Computed bulk moduli for crystals that contain gallium

The bulk moduli of 19 crystals that contain gallium were computed with PET-OMAD-S in UPET. The table collects the results. The column for mean atomic mass is derived from the formula alone.

| crystal | mean atomic mass (u) | bulk modulus (GPa) |
|---|---|---|
| Al2GaSb3 (P3m1) | 81.5 | 47.94 |
| Ga2In3Sb4N (R3m) | 98.5 | 49.32 |
| Ga3InSb2As2 (Pm) | 89.7 | 52.89 |
| Al3Ga2Sb2As3 (Cm) | 68.9 | 57.54 |
| AlGa2SbAs2 (Pmn2_1) | 73.0 | 59.19 |
| Al2Ga2SbAs3 (Fmm2) | 67.5 | 60.70 |
| Y2GaSn2Sb (Amm2) | 101.1 | 64.30 |
| AgGaS2 (I-42d) | 60.4 | 68.48 |
| Al5Ga2 (C2/m) | 39.2 | 73.77 |
| GaIn4CuS8 (F-43m) | 60.6 | 73.91 |
| GaP (WC type) | 50.3 | 82.34 |
| GaInAsN (I2_12_12_1) | 68.4 | 93.58 |
| Zn3GaN (Pm-3m) | 56.0 | 97.83 |
| Zr2GaSb (Amm2) | 93.5 | 105.33 |
| Ti2GaB (P6_3/mmc) | 44.1 | 111.26 |
| Ga7AsN6 (R3m) | 46.2 | 147.20 |
| YAl2GaN4 (P-42m) | 33.6 | 163.24 |
| Al3Ga3In2N8 (Pm) | 39.5 | 171.06 |
| Ti3GaN4 (Pm-3m) | 33.7 | 312.64 |

The mean atomic mass tends to fall as the bulk modulus rises. Zr2GaSb and Al2Ga2SbAs3 go against this tendency. The bulk modulus of Zr2GaSb is higher (105.33 GPa against 60.70 GPa), yet its mean atomic mass is higher (93.5 u against 67.5 u).

The highest bulk modulus in the table is that of Ti3GaN4, 312.64 GPa. The lowest is that of Al2GaSb3, 47.94 GPa. For the 7 crystals that contain nitrogen, the mean bulk modulus is 147.84 GPa, against 71.47 GPa for the rest.